Crystals that contain magnesium, with maximum zone-centre phonon frequency without LO shift and band gap

Given below are maximum zone-centre phonon frequency without LO shift and band gap of 6 crystals that contain magnesium, as calculated with r2SCAN using GPAW 26.7.0.

| crystal | structure | max. phonon at Γ, no LO shift (cm⁻¹) | band gap (eV) |
|---|---|---|---|
| Mg6Te5Se | Cmmm | 218.33 | 1.1 |
| MgCdHgTe3 | P3m1 | 254.31 | 0.8 |
| Mg2Pd | antifluorite | 264.53 | 0.0 |
| LiMg | CsCl type | 334.18 | 0.0 |
| Mg3Bi2 | P-3m1 | 241.41 | 0.3 |
| Mg3ZnS4 | Pm-3m | 315.54 | 0.6 |

Where the band gap is larger, the maximum zone-centre phonon frequency without LO shift is usually lower. The trend is not followed by MgCdHgTe3 and Mg3Bi2. The band gap of MgCdHgTe3 is larger (0.8 eV, against 0.3 eV for Mg3Bi2), while the maximum zone-centre phonon frequency without LO shift of MgCdHgTe3, at 254.31 cm⁻¹, is higher than the 241.41 cm⁻¹ of Mg3Bi2.